Below are the mean nearest-neighbour distance and band gap of 7 crystals with the zinc-blende structure. None of these numbers comes from experiment. They were all calculated in VASP at the r2SCAN+D3(BJ) level.

```
crystal,mean nearest-neighbour distance (Å),band gap (eV)
MgS,2.44,4.2
AlP,2.36,1.9
GaP,2.35,1.8
BP,1.95,1.4
InP,2.54,1.1
HgS,2.56,0.0
InN,2.16,0.0
```

Which crystal has the largest mean nearest-neighbour distance? It is HgS, at 2.56 Å. The smallest belongs to BP, at 1.95 Å. Look at the mean nearest-neighbour distance and band gap columns side by side. No clear trend appears in this set. Here is a series: BP 1.95 Å, AlP 2.36 Å, GaP 2.35 Å, InP 2.54 Å. Going down the group, the mean nearest-neighbour distance goes up at some steps and down at others.